Computed gap between filled and empty levels and defect formation energy of oxygen vacancies in crystals that contain oxygen

The gap between filled and empty levels and defect formation energy given here for 19 oxygen vacancies in crystals that contain oxygen came from PBEsol calculations run in VASP 6.6.1.

```
crystal	crystal structure	defect	gap between filled and empty levels (eV)	defect formation energy (eV)
Al2SiO5	Pnma	O vacancy (next to 1 Si), cell of 31 atoms	3.73	6.264
SiO2	rutile	O vacancy, cell of 23 atoms	3.59	2.315
Mg3Zn2O5	C2/m	O vacancy (next to 5 Mg and 1 Zn), cell of 29 atoms	2.20	6.026
AlGa2InO6	R3	O vacancy (site 2 of 2), cell of 39 atoms	1.98	5.026
Ga4GeO8	C2/m	O vacancy (next to 4 Ga), cell of 25 atoms	1.84	4.654
SiGe2SnO8	P2	O vacancy (site 4 of 4), cell of 23 atoms	1.77	4.001
HfGeO4	Cmmm	O vacancy (next to 1 Ge and 2 Hf), cell of 23 atoms	1.76	5.258
YGaO3	R32	O vacancy (next to 2 Ga and 2 Y), cell of 39 atoms	1.67	5.615
Ti3PbO8	Cmmm	O vacancy (next to 1 O, 1 Pb and 2 Ti), cell of 23 atoms	1.53	1.307
SiSn3O8	Cmmm	O vacancy (next to 3 Sn), cell of 23 atoms	1.48	4.150
Ba2TiSnO6	Amm2	O vacancy (next to 1 Sn and 1 Ti), cell of 29 atoms	1.18	4.300
Cd2MoSiO7	Cm	O vacancy (site 5 of 5), cell of 32 atoms	1.09	4.176
ZrTiPb2O6	Cm	O vacancy (next to 1 Ti and 1 Zr), cell of 29 atoms	0.80	5.088
Zn2Sn3O8	P6_3mc	O vacancy (next to 3 Sn), cell of 25 atoms	0.72	3.853
Ca6SeSO4	P-3m1	O vacancy (site 2 of 2), cell of 35 atoms	0.51	6.441
MgCoO2	Pc	O vacancy (next to 3 Co and 1 Mg), cell of 31 atoms	0.19	4.167
BaTiO3	R3m	O vacancy, cell of 34 atoms	0.00	5.116
Cd4SiGeO8	P2/m	O vacancy (next to 1 Si), cell of 27 atoms	0.00	3.836
K2TaNbO6	Pmm2	O vacancy (site 4 of 5), cell of 29 atoms	0.00	5.448
```

The O vacancy in Ca6SeSO4 came out with the highest defect formation energy (6.441 eV), while the O vacancy in Ti3PbO8 had the lowest (1.307 eV). The table showed no evident trend linking the gap between filled and empty levels to the defect formation energy.

All defects were treated as neutral. Their energies refer to atoms exchanged with the pure elements.